Using VASP 6.6.1, I obtained the band gap on the k-point mesh, formation energy and maximum atomic spin moment of 8 crystals of four elements at the PBE+U level. These calculated values are listed in the table. Gaps under 0.1 eV are given as zero. The mean atomic mass follows from the formula and does not depend on the calculations.

```
crystal      structure  gap on the k-point mesh (eV)  formation energy (eV/atom)  mean atomic mass (u)  max. spin moment of an atom (μB)
GdFe2SiC          Cmcm                          0.00                       −0.48                 61.81                               6.9
Mn3Cu2TeO8        R-3m                          0.00                       −1.56                 39.11                               4.4
La2YMn2O7         Cmcm                          0.00                       −3.12                 49.05                               4.2
La2MgCrO6          P-1                          1.13                       −3.23                 45.01                               2.0
Rb2HfNi3F12       R-3m                          4.61                       −3.02                 41.86                               1.8
MgNi2B2O6         Pnnm                          4.21                       −2.33                 23.57                               1.8
Na3CoNiO4         Cmcm                          1.88                       −1.45                 27.84                               1.8
Sr3MgV2O9        P-3m1                          1.42                       −2.95                 35.54                               0.0
```

The 3 crystals that contain nickel have a mean band gap on the k-point mesh of 3.57 eV, compared with 0.51 eV for the remaining ones. Crystals with a larger maximum atomic spin moment tend to have a smaller band gap on the k-point mesh, although the trend is not strict. An exception is Rb2HfNi3F12: its maximum atomic spin moment of 1.8 μB is larger than that of Sr3MgV2O9 (0.0 μB), but its band gap on the k-point mesh is larger, 4.61 eV compared with 1.42 eV.